Results for crystals of space group F-43m that contain rhodium: formation energy and lattice parameter a

I've put the formation energy and lattice parameter a of 6 crystals of space group F-43m that contain rhodium into the table below. The figures come from r2SCAN calculations run in the unnamed plane-wave code. I worked out the mean atomic mass from each formula, so it isn't a product of the calculations.

```
crystal,mean atomic mass (u),formation energy (eV/atom),a (Å)
TiNbRhMo,84.9,-0.445,6.3047
TiAgRhRu,89.9,-0.095,6.2034
AlAgRhRu,84.7,-0.050,6.1347
TiAlCuRh,60.3,-0.675,6.0465
TiMnRhGe,69.6,-0.545,5.9418
MnCoRhGe,72.4,-0.433,5.8937
```

If you compare two crystals, the one with the higher mean atomic mass usually has the larger lattice parameter a as well. MnCoRhGe goes against this: its mean atomic mass is higher than that of TiAlCuRh (72.4 u against 60.3 u), yet its lattice parameter a is smaller (5.8937 Å against 6.0465 Å). The lattice parameter a ranges from 5.8937 Å for MnCoRhGe up to 6.3047 Å for TiNbRhMo.